### Data for crystals of space group P-1 that contain oxygen: Young's modulus, lattice parameter c, lattice parameter b and mean nearest-neighbour distance

The following table contains calculated values of the Young's modulus, lattice parameter c, lattice parameter b and mean nearest-neighbour distance for 6 crystals of space group P-1 that contain oxygen. The calculations were carried out in SevenNet 0.13.0 with SevenNet-0+D3(BJ).

<table>
<tr><th>crystal</th><th>Young's modulus (GPa)</th><th>c (Å)</th><th>b (Å)</th><th>mean nearest-neighbour distance (Å)</th></tr>
<tr><td>TaBi3O7</td><td>112</td><td>7.65</td><td>6.852</td><td>2.11</td></tr>
<tr><td>Mg10ZnCdO12</td><td>214</td><td>7.99</td><td>6.035</td><td>2.10</td></tr>
<tr><td>Y2TaNbO8</td><td>195</td><td>5.88</td><td>5.811</td><td>2.03</td></tr>
<tr><td>Bi3AsO7</td><td>104</td><td>7.54</td><td>6.947</td><td>2.01</td></tr>
<tr><td>CuPbH12N2O6</td><td>36</td><td>7.01</td><td>5.669</td><td>1.11</td></tr>
<tr><td>CuSiH12N2O6</td><td>65</td><td>6.67</td><td>5.148</td><td>1.09</td></tr>
</table>

In this set, the Young's modulus is highest for Mg10ZnCdO12 and lowest for CuPbH12N2O6, with values of 214 GPa and 36 GPa. As a rule, the crystals with the larger mean nearest-neighbour distance are also those with the higher Young's modulus. An exception is found in TaBi3O7 and Mg10ZnCdO12: TaBi3O7 has the larger mean nearest-neighbour distance of the two (2.11 Å against 2.10 Å), yet its Young's modulus is lower than that of Mg10ZnCdO12 (112 GPa against 214 GPa). A similar mean nearest-neighbour distance does not imply a similar Young's modulus: Y2TaNbO8 and Bi3AsO7, at 2.03 Å and 2.01 Å, have a Young's modulus of 195 GPa and 104 GPa respectively.